This table holds calculated values of the band gaps for 15 crystals that contain sulfur. The calculations were done in Elk at the LDA level. All structures had first been relaxed with PBE, and the calculations were then done on those structures. Unlike the other columns, the mean atomic mass needs no calculation of the crystal. The formula fixes it.

| crystal | structure | mean atomic mass (u) | band gap (eV) |
|---|---|---|---|
| TaBiS2 | R-3m | 114 | 0.000 |
| Hg3SeS2 | P3m1 | 124 | 0.000 |
| GaHgS2Cl | P2/m | 74 | 0.403 |
| CaS | zinc blende | 36 | 3.353 |
| Cu3AsS4 | P-43m | 49 | 0.000 |
| SiS2 | I-42d | 31 | 3.093 |
| SnS2 | I-42d | 61 | 1.684 |
| MgSnS2 | P4/mmm | 52 | 0.000 |
| GaCdS2Cl | P2/m | 56 | 0.477 |
| YS | rock salt | 60 | 0.000 |
| CdPbS2 | R-3m | 96 | 0.751 |
| VCu3S4 | P-43m | 46 | 0.968 |
| SnPbSeS | P4/mmm | 109 | 0.000 |
| MgS | rock salt | 28 | 2.538 |
| ZnS | wurtzite | 49 | 1.819 |

There is a general tendency for the band gap to be smaller in crystals whose mean atomic mass is higher. Compare CdPbS2 with Cu3AsS4. Although the mean atomic mass of CdPbS2 (96 u) is higher than that of Cu3AsS4 (49 u), the band gap of CdPbS2 (0.751 eV) is larger than that of Cu3AsS4 (0.000 eV). We see the same kind of departure when comparing GaHgS2Cl with MgSnS2. Here GaHgS2Cl has the higher mean atomic mass, 74 u as opposed to 52 u, and yet its band gap (0.403 eV) is larger than that of MgSnS2 (0.000 eV). SnS2 and YS have nearly the same mean atomic mass (61 u and 60 u), yet their values of band gap differ clearly: 1.684 eV against 0.000 eV.